## Films with (11-20) faces that contain nitrogen compared by surface energy, mean nearest-neighbour distance, ionisation energy and band gap

We calculated the surface energy, mean nearest-neighbour distance, ionisation energy and band gap of 12 films with (11-20) faces that contain nitrogen with r2SCAN+D3(BJ) in the unnamed plane-wave code, and the results are listed below.

| crystal | crystal structure | film | surface energy (J/m²) | mean nearest-neighbour distance (Å) | ionisation energy (eV) | band gap (eV) |
|---|---|---|---|---|---|---|
| MgGeN2(11-20) | P3m1 | 4.9 Å | 1.65 | 1.841 | 5.401 | 1.2 |
| ZnSiN2(11-20) | P3m1 | 10.7 Å | 1.41 | 1.756 | 5.089 | 1.3 |
| CdCN2(11-20) | R-3m | 15.9 Å | 0.71 | 1.496 | 5.045 | 2.5 |
| AlN(11-20) | P6_3/mmc | 6.6 Å | 2.51 | 1.873 | 5.042 | 2.6 |
| ScAl2InN4(11-20) | P3m1 | 8.3 Å | 1.79 | 1.928 | 4.874 | 1.7 |
| Al2InAsN2(11-20) | P3m1 | 7.0 Å | 0.82 | 1.979 | 4.811 | 0.4 |
| MgZn2N2(11-20) | P-3m1 | 9.9 Å | 2.05 | 1.928 | 4.543 | 0.8 |
| ScInN2(11-20) | R-3m | 8.2 Å | 2.65 | 2.172 | 4.012 | 0.3 |
| MgMoN2(11-20) | P6_3/mmc | 7.2 Å | 3.80 | 2.002 | 3.663 | 0.2 |
| Li5NCl2(11-20) | R-3m | 5.4 Å | 0.67 | 2.090 | 3.153 | 1.9 |
| Mg3N2(11-20) | R-3c | 5.4 Å | 1.91 | 2.011 | 2.862 | 0.5 |
| Sr2N(11-20) | R-3m | 7.6 Å | 0.71 | 2.374 | 2.122 | 0.2 |

Of all the crystals in the table, MgGeN2(11-20) has the highest ionisation energy at 5.401 eV, while Sr2N(11-20) has the lowest ionisation energy at 2.122 eV. If you sort the crystals by ionisation energy, the mean nearest-neighbour distance generally falls as you go, if not at every single step. Not every crystal fits, though. MgGeN2(11-20) has a higher ionisation energy than CdCN2(11-20) (5.401 eV against 5.045 eV), yet a larger mean nearest-neighbour distance (1.841 Å against 1.496 Å). Compare CdCN2(11-20) with AlN(11-20): the ionisation energy is almost equal, 5.045 eV against 5.042 eV, while the mean nearest-neighbour distance is 1.496 Å against 1.873 Å. On average, the ionisation energy is 4.909 eV for the 3 crystals that contain aluminium and 3.988 eV for the rest.